### Results for aluminium vacancies: defect formation energy and density of states near the Fermi level

The table lists defect formation energy and density of states near the Fermi level for 8 aluminium vacancies, calculated with PBEsol in VASP 6.6.1.

| crystal | crystal structure | defect | defect formation energy (eV) | DOS within 0.4 eV of the Fermi level (states/eV per atom) |
|---|---|---|---|---|
| AlRu | R-3m | Al vacancy, +1% biaxial strain in the (111) plane, cell of 31 atoms | 3.4 | 0.857 |
| Al4CoCu2Ir | Cmm2 | Al vacancy (site 2 of 3), cell of 31 atoms | 2.7 | 0.267 |
| TiTaAl4 | Imma | Al vacancy (site 1 of 4), cell of 23 atoms | 2.2 | 0.505 |
| AlTlNi6N2 | P4/mmm | Al vacancy, cell of 39 atoms | 2.0 | 0.607 |
| TiAl2 | I4_1/amd | Al vacancy (next to 8 Al and 4 Ti), cell of 23 atoms | 1.4 | 0.513 |
| Al3Cu | P-3m1 | Al vacancy (next to 12 Al), cell of 35 atoms | 0.8 | 0.369 |
| TiAl3 | C2/m | Al vacancy (next to 12 Al), cell of 23 atoms | 0.7 | 0.633 |
| AlCoCu2 | R-3m | Al vacancy, cell of 35 atoms | 0.3 | 0.690 |

The values of defect formation energy and density of states near the Fermi level in the table are not related in a clear way. Density of states near the Fermi level ranges from 0.267 states/eV per atom for the Al vacancy in Al4CoCu2Ir to 0.857 states/eV per atom for the Al vacancy in AlRu. Of the crystals in the table, 3 contain copper. Their mean density of states near the Fermi level is 0.442 states/eV per atom, compared with 0.623 states/eV per atom for the others.

The energies listed are those of neutral defects, where atoms are exchanged with the pure elements.